## Computed effective electron mass and effective hole mass, crystals of three elements

The table lists the effective electron mass and effective hole mass of 11 crystals of three elements, calculated with vdW-DF-cx in SIESTA 5.4.2. Before these calculations, all structures had been relaxed with rev-vdW-DF2.

<table>
<tr><th>crystal</th><th>electron mass (mₑ)</th><th>hole mass (mₑ)</th></tr>
<tr><td>B8AsN7 (Fmm2)</td><td>0.41</td><td>0.849</td></tr>
<tr><td>B8PN7 (Fmm2)</td><td>0.42</td><td>0.861</td></tr>
<tr><td>Sc2Ge2S5 (P-3m1)</td><td>0.38</td><td>0.496</td></tr>
<tr><td>GeSnS2 (Pma2)</td><td>0.32</td><td>0.223</td></tr>
<tr><td>In2BrCl (Amm2)</td><td>0.24</td><td>0.328</td></tr>
<tr><td>Y2Ge2Te5 (P-3m1)</td><td>0.61</td><td>0.581</td></tr>
<tr><td>Sc4GeTe7 (P-3m1)</td><td>0.63</td><td>0.400</td></tr>
<tr><td>W2TeSe3 (C2/m)</td><td>0.52</td><td>1.004</td></tr>
<tr><td>Al2PN (P-6m2)</td><td>0.15</td><td>1.269</td></tr>
<tr><td>Zr2SeS3 (P3m1)</td><td>0.65</td><td>0.302</td></tr>
<tr><td>Mo4Te7S (Cm)</td><td>0.65</td><td>2.759</td></tr>
</table>

The effective hole mass ranges from 0.223 mₑ for GeSnS2 to 2.759 mₑ for Mo4Te7S. The data give no clear link between the effective electron mass and the effective hole mass. Averaged over the 4 crystals that contain germanium, the effective hole mass is 0.425 mₑ. Over the remaining crystals it is 1.053 mₑ.